Formation energy and band gap of crystals of two elements

Listed here are 10 crystals of two elements with their formation energy and band gap, as calculated with PBE in Quantum ESPRESSO.

| crystal | structure | formation energy (eV/atom) | band gap (eV) |
|---|---|---|---|
| MgO | zinc blende | −2.5916 | 3.5 |
| BeF2 | fluorite | −2.3400 | 6.1 |
| BN | zinc blende | −1.2048 | 4.5 |
| Ta3N5 | Cmcm | −1.0852 | 1.3 |
| YPt3 | Cu3Au type | −0.9771 | 0.0 |
| CO2 | C222_1 | −0.7549 | 6.9 |
| TaW6 | Fmmm | −0.0322 | 0.0 |
| NiPt | WC type | −0.0177 | 0.0 |
| Ni7Pd | Pmmm | 0.0232 | 0.0 |
| Zn3In2 | R-3m | 0.0815 | 0.0 |

On the whole, the band gap is smaller where the formation energy is higher. CO2 has a higher formation energy than MgO (−0.7549 eV/atom against −2.5916 eV/atom), yet its band gap is larger: 6.9 eV against 3.5 eV.

PBE usually gives band gaps below the measured ones.